## Distance to the site's neighbours and maximum gap near the Fermi level for point defects in crystals that contain copper

Here are distance to the site's neighbours and maximum gap near the Fermi level for 9 point defects in crystals that contain copper. The calculations used LDA and were carried out in CP2K.

| crystal | crystal structure | defect | mean distance to neighbours (Å) | max. gap near the Fermi level (eV) |
|---|---|---|---|---|
| Mg2InCuS4 | I-42m | Ag-doped, cell of 32 atoms | 2.47 | 1.028 |
| Zn2GaCuS4 | I-42m | 6.25% Br | 2.57 | 1.021 |
| Cu3TeS3Cl | R3m | Br-doped, cell of 32 atoms | 2.54 | 0.588 |
| AlCuSe2 | I-42d | Si-doped, cell of 32 atoms | 2.44 | 0.577 |
| ZnCu2GeS4 | Pmn2_1 | In-doped, cell of 32 atoms | 2.43 | 0.569 |
| YCuSO | Pmm2 | F-doped, +1.6% biaxial strain in the (001) plane, cell of 32 atoms | 2.60 | 0.291 |
| CuInS2 | P-4m2 | 25% Zn | 2.32 | 0.250 |
| Cu2HgGeS4 | Pmn2_1 | Si-doped, cell of 32 atoms | 2.14 | 0.250 |
| Cu2HgSiSe4 | I-4 | B-doped, cell of 32 atoms | 2.09 | 0.237 |

The distance to the site's neighbours ranges from 2.09 Å for B-doped Cu2HgSiSe4 to 2.60 Å for F-doped YCuSO. The maximum gaps near the Fermi level mostly follow the distances to the site's neighbours. A crystal with a larger distance to the site's neighbours usually has a larger maximum gap near the Fermi level. F-doped YCuSO and Ag-doped Mg2InCuS4 are one exception to this. The distance to the site's neighbours of F-doped YCuSO is larger (2.60 Å against 2.47 Å). Its maximum gap near the Fermi level is smaller (0.291 eV against 1.028 eV).